**Formation energy and density of states near the Fermi level calculated for crystals that contain tantalum**

Calculations with PBEsol in VASP provided the formation energy and density of states near the Fermi level of the 9 crystals that contain tantalum listed here.

| crystal | structure | formation energy (eV/atom) | DOS within 0.2 eV of the Fermi level (states/eV per atom) |
|---|---|---|---|
| Ta2AlCu | Pmmm | −0.06 | 0.5 |
| TaNbSe8 | P422 | −0.57 | 0.3 |
| TiTa2Ru3 | P4/mmm | −0.44 | 0.9 |
| HfTa2NbC4 | Pmm2 | −0.77 | 0.3 |
| TaV2N3 | Cm | −1.35 | 0.1 |
| SrTaP2I | Ima2 | −0.75 | 0.3 |
| TaNbC2 | Imm2 | −0.23 | 0.8 |
| ZrTa | P-3m1 | 0.25 | 1.5 |
| TaNbAl2 | Heusler | 0.04 | 1.0 |

The density of states near the Fermi level and the formation energy tend to rise together: a higher density of states near the Fermi level usually comes with a higher formation energy. TiTa2Ru3 does not follow this tendency: its density of states near the Fermi level is higher than that of Ta2AlCu (0.9 states/eV per atom compared with 0.5 states/eV per atom), yet its formation energy is lower (−0.44 eV/atom compared with −0.06 eV/atom). Among these crystals, the density of states near the Fermi level is highest for ZrTa, at 1.5 states/eV per atom, and lowest for TaV2N3, at 0.1 states/eV per atom.